The table below lists the volume per atom, density and lattice parameter c of 7 crystals of space group Cmc2_1 that contain sulfur, all calculated with PBE in GPAW.

| crystal | volume per atom (Å³) | density (g/cm³) | c (Å) |
|---|---|---|---|
| K3BiS4 | 31.129 | 3.031 | 7.876 |
| K2S3 | 28.214 | 2.053 | 7.543 |
| Li2S3 | 19.390 | 1.885 | 7.358 |
| Na2S3 | 21.913 | 2.155 | 6.896 |
| Na2GeS3 | 25.773 | 2.306 | 5.953 |
| PdPt2S3 | 18.363 | 8.934 | 5.895 |
| Zn3SO2 | 14.519 | 4.960 | 5.609 |

On the whole, lattice parameter c and volume per atom rise together here: a larger lattice parameter c usually comes with a larger volume per atom. An example that goes the other way: the lattice parameter c of Li2S3 (7.358 Å) is larger than that of Na2GeS3 (5.953 Å), and still Li2S3 has a smaller volume per atom, 19.390 Å³ compared with 25.773 Å³. With a lattice parameter c of 5.953 Å for Na2GeS3 and 5.895 Å for PdPt2S3, the two are almost equal in lattice parameter c. Their volume per atom values, 25.773 Å³ and 18.363 Å³, are not.